Below are the maximum atomic spin moment, density and formation energy of 12 crystals that contain copper, obtained from r2SCAN calculations in VASP.

\begin{tabular}{lrrrr}
\hline
crystal & structure & max. spin moment of an atom (μB) & density (g/cm³) & formation energy (eV/atom) \\
\hline
Sr2CuSO6 & I4/m & 0.619 & 5.540 & -1.877 \\
CuSnO3 & R32 & 0.653 & 6.765 & -1.288 \\
ZnGa2In2CuO8 & Pm & 0.682 & 6.359 & -1.734 \\
TiAlCu2 & P4/mmm & 0.696 & 6.183 & -0.231 \\
Al4CoCu2Pt & Cmmm & 1.114 & 7.842 & -0.531 \\
AlCoCuRu & P4mm & 1.360 & 8.479 & -0.095 \\
Cu3Ru & Fm-3m & 1.520 & 9.809 & 0.296 \\
AlCoCu & half-Heusler & 1.607 & 5.836 & 0.277 \\
CoCuPt & I4mm & 2.088 & 13.698 & -0.044 \\
CoCu2GeSe4 & I-42m & 2.334 & 5.591 & -0.321 \\
FeCu7 & Fm-3m & 2.936 & 8.918 & 0.116 \\
Fe4NiCu2Pt & Amm2 & 2.964 & 10.271 & -0.024 \\
\hline
\end{tabular}

Among these crystals, the maximum atomic spin moment is largest for Fe4NiCu2Pt (2.964 μB) and smallest for Sr2CuSO6 (0.619 μB). Crystals with a higher formation energy tend to have a larger maximum atomic spin moment as well.

One departure from this trend concerns Cu3Ru and CoCu2GeSe4. Although the formation energy of Cu3Ru is higher (0.296 eV/atom versus -0.321 eV/atom), its maximum atomic spin moment is smaller (1.520 μB versus 2.334 μB). The 3 crystals that contain oxygen have a mean maximum atomic spin moment of 0.651 μB, the others one of 1.847 μB.